We list below the surface energy and mean nearest-neighbour distance of 9 films with (11-20) faces. None of these numbers is measured: all come from SevenNet-l3i5 calculations run in SevenNet.

```
crystal,crystal structure,film,surface energy (J/m²),mean nearest-neighbour distance (Å)
Al2InAsN2(11-20),P3m1,7.0 Å,0.5,1.99
TiTaC2(11-20),R-3m,9.3 Å,3.0,2.13
KYF4(11-20),R-3m,7.9 Å,0.4,2.27
FeCoSi4(11-20),R-3m,5.7 Å,1.8,2.28
Ta2BP(11-20),R-3m,5.0 Å,2.2,2.28
AlGa2AsP2(11-20),P3m1,3.9 Å,0.6,2.34
Mg2Zn2SeS3(11-20),P3m1,5.9 Å,0.5,2.35
CoIr(11-20),R-3m,5.3 Å,3.5,2.43
HgCdTe2(11-20),P3m1,11.5 Å,0.1,2.83
```

The mean nearest-neighbour distance is largest for HgCdTe2(11-20), at 2.83 Å, and smallest for Al2InAsN2(11-20), at 1.99 Å. For these crystals, the mean nearest-neighbour distance does not rise or fall in any regular way with the surface energy.